### Crystals of space group Cmc2_1 that contain oxygen: mean nearest-neighbour distance and minimum direct gap

The mean nearest-neighbour distance and minimum direct gap of 8 crystals of space group Cmc2_1 that contain oxygen were calculated with PBE in GPAW and are gathered in the table that follows.

| crystal | mean nearest-neighbour distance (Å) | minimum direct gap (eV) |
|---|---|---|
| Cs2PbO3 | 2.44 | 1.502 |
| Zr3N2O3 | 2.08 | 2.857 |
| Hf3N2O3 | 2.08 | 3.328 |
| TaTlO4 | 2.04 | 1.064 |
| MgTi2O5 | 1.93 | 2.834 |
| Ge3N2O3 | 1.89 | 0.928 |
| SiSb2O5 | 1.83 | 2.854 |
| TiO2 | 1.82 | 3.273 |

No crystal here exceeds Cs2PbO3 in mean nearest-neighbour distance, and none falls below TiO2, whose value of 1.82 Å compares with 2.44 Å for Cs2PbO3. Whatever the minimum direct gap, the mean nearest-neighbour distance varies without any evident dependence on it in this set.